# The density and volume per atom of crystals of space group P-3m1 that contain phosphorus

Using UPET and the PET-OMat-S+D3(BJ) method, we computed the density and volume per atom for 6 crystals of space group P-3m1 that contain phosphorus, and the table gathers them in one place. The mean atomic mass in the table is not a result of the calculations. It follows directly from the chemical formula.

\begin{tabular}{lrrr}
\hline
crystal & mean atomic mass (u) & density (g/cm³) & volume per atom (Å³) \\
\hline
BaPb2P2 & 122.74 & 6.8 & 29.98 \\
BaCd2P2 & 84.82 & 5.6 & 25.12 \\
Hf2P2S & 90.20 & 8.5 & 17.52 \\
MgBe2P2 & 20.86 & 2.5 & 13.72 \\
K2BaMgP2O8 & 30.70 & 3.8 & 13.33 \\
ZrP2H2O6 & 22.83 & 3.0 & 12.60 \\
\hline
\end{tabular}

There is a general tendency in the table for a higher mean atomic mass to go along with a larger volume per atom. One exception is Hf2P2S. Its mean atomic mass of 90.20 u is higher than the 84.82 u of BaCd2P2, but its volume per atom, at 17.52 Å³, is smaller than that of BaCd2P2, at 25.12 Å³. Of the crystals in the table, 3 contain barium. Their mean volume per atom is 22.81 Å³, against 14.61 Å³ for the others. Of all the crystals in the table, BaPb2P2 has the largest volume per atom, at 29.98 Å³, and ZrP2H2O6 has the smallest, at 12.60 Å³.